Comparing reflectance at 589 nm and shear modulus among crystals that contain silicon

Using VASP with r2SCAN, the reflectance at 589 nm and shear modulus were calculated for 6 crystals that contain silicon, and the results are gathered in the table.

| crystal | structure | reflectance at 589 nm (%) | shear modulus (GPa) |
|---|---|---|---|
| SiO2 | P3_221 | 5 | 44.4 |
| SrSiO3 | cubic perovskite | 10 | 163.6 |
| SiC | P3m1 | 20 | 184.4 |
| GeSiO3 | cubic perovskite | 20 | 143.2 |
| CdSiAs2 | I-42d | 41 | 34.8 |
| MoSi2 | P6_222 | 55 | 164.2 |

Of all entries, SiC shows the highest shear modulus, 184.4 GPa, and CdSiAs2 the lowest, 34.8 GPa. We find no consistent pattern linking the reflectance at 589 nm to the shear modulus in this table.